# Computed mean nearest-neighbour distance and minimum direct gap of selected films that contain oxygen

For 10 films that contain oxygen, the mean nearest-neighbour distance and minimum direct gap were calculated with r2SCAN, using the unnamed plane-wave code, and are summarised in the table.

| crystal | crystal structure | film | mean nearest-neighbour distance (Å) | minimum direct gap (eV) |
|---|---|---|---|---|
| ZnCd3O4(010) | C2/m | 6.6 Å | 2.0974 | 0.2 |
| MgZn3Cd2O6(10-10) | P31m | 10.2 Å | 1.9631 | 1.5 |
| AlInCu2O4(10-10) | P-3m1 | 5.3 Å | 1.8663 | 1.5 |
| Ga2O3(010) | Pbcn | 10.0 Å | 1.9073 | 1.6 |
| LaInCu2O4(010) | C2/m | 7.3 Å | 1.9040 | 1.7 |
| LaBiTeO2(100) | I4mm | 8.1 Å | 2.3818 | 1.8 |
| SiO2(10-10) | P3_121 | 11.6 Å | 1.5781 | 3.2 |
| MgTiO3(11-20) | R3c | 10.1 Å | 1.8759 | 3.3 |
| ThGeO4(001) | I4_1/a | 14.3 Å | 1.8653 | 4.5 |
| CO2(001) | P4_12_12 | 9.9 Å | 1.3304 | 6.4 |

A larger minimum direct gap mostly goes with a smaller mean nearest-neighbour distance. One departure from this is found for LaBiTeO2(100) compared with AlInCu2O4(10-10). The minimum direct gap is larger for LaBiTeO2(100) (1.8 eV against 1.5 eV), but the mean nearest-neighbour distance is larger (2.3818 Å against 1.8663 Å).